The table below summarises the maximum gap near the Fermi level and defect formation energy of 10 point defects in crystals that contain aluminium. All values were obtained from PBEsol calculations performed in VASP.

| crystal | crystal structure | defect | max. gap near the Fermi level (eV) | defect formation energy (eV) |
|---|---|---|---|---|
| LiAlO2 | P4_12_12 | Li-on-Al antisite, cell of 32 atoms | 4.470 | 8.1 |
| GaAlP2 | P3m1 | Ga interstitial, cell of 37 atoms | 1.272 | 2.6 |
| AlGaS3 | R3c | S-on-Al antisite, cell of 40 atoms | 0.660 | 5.0 |
| KAlF4 | P4/mbm | F interstitial, cell of 25 atoms | 5.635 | 1.0 |
| NaAlSi2O6 | C2/c | Si vacancy, cell of 39 atoms | 4.060 | 15.3 |
| AlGa2As3 | Cm | Ga-on-Al antisite (site 1 of 2), cell of 24 atoms | 0.584 | 0.2 |
| AlPO4 | I-4 | Al-on-P antisite, −1% biaxial strain in the (001) plane, cell of 30 atoms | 5.216 | 4.8 |
| ScAlB2N4 | Pm | Al vacancy, cell of 31 atoms | 1.553 | 6.3 |
| ScAlN2 | P3m1 | Al vacancy, cell of 35 atoms | 2.370 | 8.8 |
| GaAl3N4 | P-42m | Ga vacancy, −3% biaxial strain in the (001) plane, cell of 31 atoms | 2.477 | 7.6 |

For the crystals listed, knowledge of the maximum gap near the Fermi level gives little indication of the defect formation energy. Among the 3 crystals that contain oxygen, the mean defect formation energy is 9.4 eV. The remaining crystals have a mean of 4.5 eV. The defect formation energy is highest for the Si vacancy in NaAlSi2O6, at 15.3 eV, and lowest for the Ga-on-Al antisite in AlGa2As3, at 0.2 eV. Defect energies are given for neutral defects, taking the pure elements as the reservoirs for exchanged atoms.